The mean nearest-neighbour distance and density given here for 15 crystals of space group P3m1 are calculated values, obtained with PBE in the unnamed code. The mean atomic mass is not a result of the calculations but follows from the chemical formula.

| crystal | mean nearest-neighbour distance (Å) | mean atomic mass (u) | density (g/cm³) |
|---|---|---|---|
| Co9Pd5 | 2.53 | 75.89 | 9.9 |
| FeCo6Ni5 | 2.47 | 58.58 | 8.9 |
| Ti2TaMoCN3 | 2.18 | 53.33 | 8.5 |
| TiCo6Si3Sn3 | 2.47 | 64.76 | 7.7 |
| Ba2Ti3PbO9 | 2.04 | 51.30 | 6.4 |
| YZr2V | 2.98 | 80.57 | 5.8 |
| RbTlSnF6 | 2.24 | 58.06 | 5.2 |
| LiYTeSe | 2.90 | 75.60 | 4.8 |
| AlInSbAs | 2.59 | 84.62 | 4.7 |
| TiSiSnC | 2.23 | 51.67 | 4.7 |
| Zn3Cd3Se2S4 | 2.46 | 68.30 | 4.7 |
| Al6CoNiRu | 2.46 | 42.29 | 4.5 |
| Si3Ge5 | 2.43 | 55.93 | 4.2 |
| BSbP2 | 2.17 | 48.63 | 4.0 |
| Si6GeSn | 2.41 | 44.98 | 3.3 |

A general tendency is observed for the mean atomic mass and the mean nearest-neighbour distance to rise together. An exception is formed by Ti2TaMoCN3 and Al6CoNiRu: Ti2TaMoCN3 has the higher mean atomic mass (53.33 u against 42.29 u), yet its mean nearest-neighbour distance is smaller (2.18 Å against 2.46 Å). The largest mean nearest-neighbour distance in the table is found for YZr2V (2.98 Å), the smallest for Ba2Ti3PbO9 (2.04 Å).